Here we summarize rSCAN calculations in VASP 6.6.1 of the maximum atomic spin moment and density of states near the Fermi level for 6 crystals of space group F-43m. Structure relaxation had been done separately, with PBEsol.

| crystal | max. spin moment of an atom (μB) | DOS within 0.2 eV of the Fermi level (states/eV per atom) |
|---|---|---|
| NbFeCoSi | 1.21 | 0.217 |
| FeCoNi2 | 2.93 | 0.968 |
| Mn2FePt | 3.65 | 0.760 |
| MnNiRhSn | 3.91 | 0.697 |
| Mn2PdPt | 4.04 | 0.682 |
| GdInPt4 | 6.78 | 0.517 |

The maximum atomic spin moment is largest for GdInPt4, with 6.78 μB, and smallest for NbFeCoSi, with 1.21 μB. We see no clear trend linking the maximum atomic spin moment to the density of states near the Fermi level in this set. Crystals that contain iron, 3 in this table, average 2.60 μB in maximum atomic spin moment, while the others average 4.91 μB.